Table of calculated distance to the site's neighbours and maximum gap near the Fermi level: point defects in crystals that contain cadmium

We calculate the distance to the site's neighbours and maximum gap near the Fermi level of 9 point defects in crystals that contain cadmium with PBE, using VASP 6.6.1, and collect the values in the table below.

```
crystal    crystal structure                                                               defect  mean distance to neighbours (Å)  max. gap near the Fermi level (eV)
Zn2CdSe3                P3m1                                                               25% Al                             2.52                                0.31
CdCu2GeS4             Pmn2_1                                            P-doped, cell of 32 atoms                             2.32                                0.34
Zn5CdO6                 P3m1                                           Li-doped, cell of 36 atoms                             2.03                                0.40
Cd5Te4Se                  Cm                                            P-doped, cell of 30 atoms                             2.53                                0.51
Mg3Cd5Te8               Amm2                                           Au-doped, cell of 32 atoms                             2.76                                0.86
MgZn2CdO4                 Pm                                           Al-doped, cell of 32 atoms                             1.81                                0.92
CdS              zinc blende                                           Br-doped, cell of 32 atoms                             2.91                                0.98
CdCO3                   R-3c                                                               25% Ga                             2.25                                1.25
LiCdPO4                   C2  Hg-doped, +1.6% biaxial strain in the (110) plane, cell of 35 atoms                             2.30                                2.63
```

Al-doped MgZn2CdO4 marks the lower end of the distance to the site's neighbours values with 1.81 Å, and Br-doped CdS the upper end with 2.91 Å. The distance to the site's neighbours does not follow the maximum gap near the Fermi level in any clear way here. For the 4 crystals that contain oxygen, the mean distance to the site's neighbours comes to 2.10 Å. The remaining crystals average 2.61 Å.